Here we compare 14 crystals of three elements. We calculate their elastic constant C33, longitudinal speed of sound, maximum zone-centre phonon frequency without LO shift and Poisson's ratio with PET-OMat-S, using UPET.

| crystal | structure | C33 (GPa) | longitudinal speed of sound (km/s) | max. phonon at Γ, no LO shift (cm⁻¹) | Poisson's ratio |
|---|---|---|---|---|---|
| VW3N4 | P3m1 | 576.1 | 5.5 | 686.38 | 0.406 |
| Co2NiCu | R-3m | 337.6 | 5.7 | 277.92 | 0.311 |
| Al3PtRu2 | P4/mmm | 332.2 | 5.7 | 352.33 | 0.291 |
| AlCuRh | P3m1 | 289.4 | 5.4 | 355.36 | 0.322 |
| MnFe2Co | P4mm | 216.2 | 5.5 | 276.93 | 0.221 |
| MgCr4Ga | P4/nmm | 158.6 | 5.4 | 320.81 | 0.209 |
| Ga5As4N | R3m | 147.4 | 4.6 | 547.38 | 0.293 |
| Fe3SeO6 | R3 | 124.3 | 5.3 | 641.62 | 0.208 |
| Ga5As4P | I-4 | 100.3 | 4.9 | 332.25 | 0.237 |
| Ga3InSb4 | P3m1 | 86.4 | 3.7 | 201.78 | 0.262 |
| NiSnTe2 | R-3m | 71.1 | 3.5 | 166.78 | 0.330 |
| AlAgTe2 | P-4m2 | 58.9 | 3.5 | 327.74 | 0.336 |
| LaMnPb2 | I4/mmm | 53.6 | 2.9 | 163.63 | 0.280 |
| NaLiCl2 | P4/mmm | 50.2 | 4.9 | 227.39 | 0.246 |

The elastic constant C33 and the longitudinal speed of sound mostly go up together in this table. NiSnTe2 and NaLiCl2 break the tendency. The elastic constant C33 is higher for NiSnTe2 (71.1 GPa, against 50.2 GPa), while the longitudinal speed of sound is lower for NiSnTe2 (3.5 km/s, against 4.9 km/s). We find the highest elastic constant C33 for VW3N4, at 576.1 GPa, and the lowest elastic constant C33 for NaLiCl2, at 50.2 GPa.